This table holds surface energy and mean nearest-neighbour distance of 12 films that contain gold, all worked out by calculation in the unnamed code with r2SCAN.

```
crystal,crystal structure,film,surface energy (J/m²),mean nearest-neighbour distance (Å)
V8Au(100),I4/mmm,4.4 Å,3.037,2.441
Ta8Au(110),I4/mmm,13.6 Å,3.004,2.815
Ti3Au(111),Cu3Au type,13.9 Å,1.978,2.843
Nb2Au3(110),I4/mmm,8.1 Å,1.708,2.817
Au2Pd(001),I4/mmm,18.1 Å,1.168,2.803
AuO(110),P2_1/c,14.0 Å,1.165,2.011
Ag6Au7(10-11),R-3m,4.6 Å,0.913,2.760
CuAuSn(100),I4/mmm,6.1 Å,0.857,2.655
CuAuSn2(11-20),P312,7.3 Å,0.757,2.630
CuAuPdSn2(11-20),P3m1,6.7 Å,0.749,2.640
AuSn4(010),Ccce,11.7 Å,0.417,2.852
Cs2CuAuO2(010),C2/m,5.8 Å,0.215,2.190
```

Knowing the mean nearest-neighbour distance of a crystal in this table says little about its surface energy. Of the crystals listed, V8Au(100) has the highest surface energy (3.037 J/m²). The lowest belongs to Cs2CuAuO2(010) (0.215 J/m²).